Band gaps across crystals of two elements

We calculate the band gaps of 11 crystals of two elements with PBE, running CP2K, and collect the results in this table. All structures use geometries that PBE+D3(BJ) relaxed beforehand. We derive the mean atomic mass from the chemical formula, not from the calculations.

```
crystal           mean atomic mass (u)  band gap (eV)
TiN (I4/mmm)                     30.94            0.0
TiCl4 (P2/c)                     37.93            2.4
VS2 (Pa-3)                       38.35            0.3
NbCl5 (I4/m)                     45.03            1.6
ZrCl4 (P2/c)                     46.60            3.6
MoN (I4/mmm)                     54.98            0.0
RuS2 (P6_3/mmc)                  55.06            0.0
HfCl4 (P2/c)                     64.06            3.9
WSi2 (I4/mmm)                    80.00            0.0
PtS2 (CdI2 type)                 86.40            0.0
Ta2Se5 (Pmmn)                   108.11            0.5
```

In these data, the mean atomic mass does not follow the band gap in any clear way.